Point defects in crystals that contain beryllium and their calculated gap between filled and empty levels and defect formation energy

Below are the gap between filled and empty levels and defect formation energy of 12 point defects in crystals that contain beryllium. They were calculated with PBEsol. The program was VASP 6.6.1.

| crystal | crystal structure | defect | gap between filled and empty levels (eV) | defect formation energy (eV) |
|---|---|---|---|---|
| ZnBeTeSe | Pmm2 | Te interstitial, cell of 33 atoms | 1.36 | 2.7 |
| BeSe | wurtzite | Be interstitial, −3% biaxial strain in the (0001) plane, cell of 37 atoms | 1.50 | 5.8 |
| Be4CdSe2S3 | R3m | Se-on-S antisite (site 1 of 3), cell of 40 atoms | 2.12 | 0.5 |
| Be2SiGeAs4 | I-4 | Si-on-Be antisite (site 2 of 2), cell of 40 atoms | 0.00 | 2.2 |
| K2Be2AsP | P-6m2 | Be vacancy (next to 3 P), cell of 23 atoms | 0.00 | 2.1 |
| Be2Hg5Te7 | R3m | Hg vacancy (site 4 of 5), cell of 41 atoms | 0.00 | 0.9 |
| MgBe2As2 | P-3m1 | Be-on-Mg antisite, cell of 45 atoms | 0.34 | 1.9 |
| Zn2BeHgTe4 | Pm | Te interstitial, cell of 33 atoms | 0.81 | 1.4 |
| Zn2BeCdS4 | P3m1 | Cd vacancy, cell of 31 atoms | 0.00 | 2.8 |
| ZrBeSi | P6_3/mmc | Be-on-Si antisite, cell of 24 atoms | 0.00 | 1.5 |
| Be3CdSe3S | R3m | Cd-on-S antisite, cell of 32 atoms | 0.31 | 4.9 |
| CsBe2BO3F2 | R32 | Be interstitial, cell of 37 atoms | 2.50 | 3.3 |

The defect formation energy does not follow the gap between filled and empty levels in any clear way here. 4 crystals in the table contain selenium. Their mean gap between filled and empty levels is 1.32 eV. The mean for the other crystals is 0.46 eV.

All defects here carry no charge. The energies refer to exchanging atoms with the pure elements.